I calculated the maximum atomic spin moment, electron affinity and band gap of 10 single layers with HSE06, using the unnamed code, and the values are collected below. The geometries used here had been relaxed with PBEsol in advance.

| crystal | max. spin moment of an atom (μB) | electron affinity (eV) | band gap (eV) |
|---|---|---|---|
| Li3Ga2FeS6 | 3.78 | 5.2 | 2.2 |
| CuCl2 | 0.65 | 5.4 | 2.5 |
| CrBrO | 2.47 | 3.9 | 3.0 |
| CrClO | 2.46 | 4.1 | 3.5 |
| MnNiCl4 | 4.45 | 4.0 | 3.5 |
| NiHgCl4 | 1.67 | 4.4 | 3.8 |
| NiPO3 | 1.72 | 4.4 | 4.1 |
| MgNiCl4 | 1.67 | 3.9 | 4.4 |
| MnPO3 | 4.33 | 3.8 | 4.4 |
| CdNiCl4 | 1.68 | 3.9 | 4.4 |

As a tendency, the crystals whose band gap is larger have a smaller electron affinity. NiPO3 and CrBrO go against this. NiPO3 has the larger band gap of the two (4.1 eV against 3.0 eV), but its electron affinity of 4.4 eV is larger than the 3.9 eV of CrBrO. Taking the 5 crystals that contain nickel separately, I get a mean band gap of 4.0 eV. The other crystals average 3.1 eV.